## Crystals that contain strontium: effective electron mass and mean nearest-neighbour distance

Listed here are 10 crystals that contain strontium together with their effective electron mass and mean nearest-neighbour distance, each calculated with PBEsol in the unnamed code.

```
crystal                electron mass (mₑ)  mean nearest-neighbour distance (Å)
SrHfTiPbO6 (I-4)                    0.803                                 2.10
SrCaTi2O6 (Amm2)                    0.634                                 2.00
BaSrZrTiO6 (P4/nmm)                 0.584                                 2.14
SrMgTi2O6 (Fm-3m)                   0.554                                 2.08
SrLiP (P-62m)                       0.343                                 2.86
Ba3SrZr2Sn2O12 (I4mm)               0.317                                 2.22
BaSrZn2O4 (Amm2)                    0.315                                 2.14
Sr2Cu2SeSF2 (P4mm)                  0.282                                 2.42
SrMgO2 (P4/mmm)                     0.271                                 2.39
Ba3SrZr2Pb2O12 (I4mm)               0.219                                 2.24
```

The effective electron mass and the mean nearest-neighbour distance tend to move in opposite directions: where the effective electron mass is larger, the mean nearest-neighbour distance is mostly smaller. SrLiP and Ba3SrZr2Pb2O12 run against this tendency. SrLiP has the larger effective electron mass of the two (0.343 mₑ against 0.219 mₑ), yet its mean nearest-neighbour distance is larger (2.86 Å against 2.24 Å). SrLiP shows the largest mean nearest-neighbour distance, 2.86 Å, whereas SrCaTi2O6 shows the smallest, 2.00 Å.